For each of 9 gallium-doped crystals, the table gives the distance to the site's neighbours and change in volume per atom as calculated with GFN1-xTB in tblite.

| crystal | crystal structure | defect | mean distance to neighbours (Å) | change in volume (%) |
|---|---|---|---|---|
| SiGe5 | P3m1 | Ga-doped, cell of 24 atoms | 2.540 | 1.0 |
| Ge3Sn | Fmm2 | Ga-doped, cell of 32 atoms | 2.557 | -0.4 |
| Pd | fcc | Ga-doped, cell of 27 atoms | 2.806 | -0.8 |
| Al5As2P3 | R3m | Ga-doped, cell of 30 atoms | 2.476 | 0.4 |
| Si4Ge5Sn | Cm | Ga-doped, cell of 30 atoms | 2.538 | 0.8 |
| SiGe | R3m | Ga-doped, cell of 32 atoms | 2.509 | 1.2 |
| Si3Ge2Sn | P3m1 | Ga-doped, cell of 24 atoms | 2.534 | 1.2 |
| C | I4_1/amd | Ga-doped, −1% biaxial strain in the (001) plane, cell of 32 atoms | 1.826 | 3.7 |
| Si3C | P-4m2 | Ga-doped, +1.2% biaxial strain in the (001) plane, cell of 32 atoms | 2.441 | 1.0 |

Where the change in volume per atom is larger, the distance to the site's neighbours is mostly smaller. For Ga-doped SiGe5 and Ga-doped Al5As2P3 the order is different: Ga-doped SiGe5 has the larger change in volume per atom (1.0 % versus 0.4 %), while its distance to the site's neighbours (2.540 Å) is larger than that of Ga-doped Al5As2P3 (2.476 Å).